# Results: refractive indices at 589 nm of crystals of four elements

This section reports the refractive indices at 589 nm of 6 crystals of four elements. The values were calculated with VASP 6.6.1, using G0W0+BSE. These calculations start from structures relaxed with a different method, HSE06. No calculation is involved in the mean atomic mass, which is determined by the formula.

| crystal | structure | refractive index at 589 nm | mean atomic mass (u) |
|---|---|---|---|
| ZrSnPb2O6 | P4/mmm | 2.677 | 72.03 |
| Ba2TaBiO6 | C2/m | 2.385 | 76.06 |
| Sr2ZrSnO6 | P4/mmm | 1.996 | 48.12 |
| Ti2SnPbO6 | I4mm | 2.415 | 51.76 |
| Ba2BiSbO6 | R-3 | 2.308 | 70.14 |
| LaYAl2O6 | P4/mmm | 2.136 | 37.78 |

Of the crystals listed, ZrSnPb2O6 has the highest refractive index at 589 nm, 2.677, and Sr2ZrSnO6 has the lowest refractive index at 589 nm, 1.996. In general, the mean atomic mass is higher where the refractive index at 589 nm is higher. Compare ZrSnPb2O6 and Ba2TaBiO6: the refractive index at 589 nm is higher for ZrSnPb2O6 (2.677 against 2.385), whereas the mean atomic mass of ZrSnPb2O6 is lower (72.03 u against 76.06 u). This does not follow the tendency.